### Lattice parameter b and lattice parameter a computed for crystals of space group Fmmm that contain nitrogen

The table listed the lattice parameter b and lattice parameter a of 9 crystals of space group Fmmm that contain nitrogen, calculated with PET-OMat-S in UPET 0.3.1.

| crystal | b (Å) | a (Å) |
|---|---|---|
| Sc2AlInN4 | 9.0138 | 6.305 |
| Sc3GaN4 | 8.9804 | 6.309 |
| ScAlIn2N4 | 9.0771 | 6.333 |
| YSc2AlN4 | 9.1399 | 6.425 |
| Zr2CN | 9.3074 | 6.584 |
| YScIn2N4 | 9.5454 | 6.666 |
| Ca2LiMg2B3N6 | 9.1231 | 6.913 |
| Mn3ZnGa2Co2N2 | 7.5264 | 7.560 |
| SrLi2PbN2 | 7.7930 | 7.773 |

No clear relation between the lattice parameter b and the lattice parameter a appeared in this table. The largest lattice parameter b was calculated for YScIn2N4, at 9.5454 Å, and the smallest lattice parameter b for Mn3ZnGa2Co2N2, at 7.5264 Å. Averaged over the 5 crystals that contain scandium, the lattice parameter b was 9.1513 Å, and over the rest 8.4375 Å.